**Density of states near the Fermi level and work function for films that contain silver**

For 8 films that contain silver, the density of states near the Fermi level and work function were calculated in CP2K with LDA. The results are tabulated here. The structures used here were first relaxed with PBEsol.

```
crystal       crystal structure    film  DOS within 0.2 eV of the Fermi level (states/eV per atom)  work function (eV)
Zr4CuAg(100)               C2/m  17.1 Å                                                        1.1                4.14
Al3Ag(001)                 C2/m   9.6 Å                                                        0.4                4.32
Cu2AgSn(001)               Cmcm  11.0 Å                                                        0.3                4.82
ZrAg(100)                P4/nmm   3.4 Å                                                        1.2                3.82
Ag2Te(010)               P2_1/c   8.8 Å                                                        0.1                4.91
Ag3Sn(100)                 Pmmn   4.8 Å                                                        0.5                4.75
CuAg(11-20)                P3m1   8.2 Å                                                        0.3                4.67
Ti2CuAg(110)               P4mm   6.7 Å                                                        1.1                4.50
```

Of all entries, ZrAg(100) shows the highest density of states near the Fermi level (1.2 states/eV per atom) and Ag2Te(010) the lowest density of states near the Fermi level (0.1 states/eV per atom). A higher density of states near the Fermi level mostly goes with a smaller work function in this table. Ag3Sn(100) runs against this: its density of states near the Fermi level is higher than that of Al3Ag(001) (0.5 states/eV per atom against 0.4 states/eV per atom), yet its work function is larger (4.75 eV against 4.32 eV).